Layer spacing, energy above the bulk, effective electron mass and ionisation energy of sheets that contain magnesium

Logged here are 6 sheets that contain magnesium with their layer spacing, energy above the bulk, effective electron mass and ionisation energy, computed at the r2SCAN+D3(BJ) level using VASP 6.6.1.

| crystal | form | layer spacing (Å) | energy above the bulk (J/m²) | electron mass (mₑ) | ionisation energy (eV) |
|---|---|---|---|---|---|
| MgCd2Cl6 | 3 layers | 5.884 | 0.20 | 0.4 | 8.3 |
| MgCl2 | 4 layers | 5.837 | 0.21 | 0.4 | 8.4 |
| MgI2 | 3 layers | 6.913 | 0.19 | 0.4 | 6.7 |
| MgH2O2 | 3 layers | 4.604 | 0.67 | 0.9 | 4.7 |
| MgCdH4O4 | 2 layers | 4.598 | 0.63 | 0.5 | 4.3 |
| MgZnI4 | 2 layers | 6.825 | 0.20 | 0.4 | 6.5 |

For layer spacing, the extremes are MgI2 at 6.913 Å and MgCdH4O4 at 4.598 Å, the former being the largest and the latter the smallest in the set. Where the energy above the bulk is higher, the layer spacing is mostly smaller, though not in every case. It does not hold for MgH2O2 against MgCdH4O4: energy above the bulk 0.67 J/m² against 0.63 J/m², but layer spacing 4.604 Å against 4.598 Å, so the layer spacing of MgH2O2 is larger.